### Computed Young's modulus, bulk modulus, elastic constant C33 and elastic constant C13 of crystals of three elements

Here are Young's modulus, bulk modulus, elastic constant C33 and elastic constant C13 for 16 crystals of three elements. The calculations used PET-MAD-S 1.6 and were carried out in UPET.

| crystal | Young's modulus (GPa) | bulk modulus (GPa) | C33 (GPa) | C13 (GPa) |
|---|---|---|---|---|
| HfTaC2 (P4/mmm) | 390.2 | 241 | 570.4 | 76 |
| Nb2SiC (R-3m) | 218.4 | 197 | 303.1 | 163 |
| ScIrSb (P-62m) | 109.4 | 135 | 196.5 | 99 |
| NbSF2 (P4/mmm) | 111.6 | 105 | 339.3 | 18 |
| In3Cd2Ag3 (P-6m2) | 42.6 | 60 | 99.6 | 47 |
| CdHg4S5 (R3m) | 34.6 | 55 | 83.3 | 41 |
| WTeS6 (P4/mmm) | 50.9 | 53 | 79.1 | 10 |
| Ga5Sb4As (R3m) | 79.3 | 52 | 109.2 | 25 |
| Pb2SeS (R-3m) | 63.8 | 52 | 70.1 | 42 |
| Zn3CdTe4 (P3m1) | 53.4 | 44 | 87.7 | 25 |
| Ca2Ga3Pb3 (P-4m2) | 26.6 | 41 | 61.6 | 31 |
| AgInTe2 (R3m) | 24.9 | 37 | 52.5 | 24 |
| Ga2TeS2 (I4_1md) | 55.0 | 32 | 61.1 | 15 |
| Mg2AsBr (R3m) | 33.2 | 30 | 43.2 | 11 |
| NaCdSi (P4/nmm) | 35.8 | 25 | 36.0 | 16 |
| Nb2Se8I (I422) | 22.1 | 18 | 82.4 | 5 |

The elastic constant C33 ranges from 36.0 GPa for NaCdSi to 570.4 GPa for HfTaC2. Crystals with a higher bulk modulus mostly have a higher elastic constant C33 as well. AgInTe2 and Nb2Se8I run against this tendency. The bulk modulus of AgInTe2 is higher, at 37 GPa against 18 GPa. Yet its elastic constant C33 is lower, at 52.5 GPa against 82.4 GPa.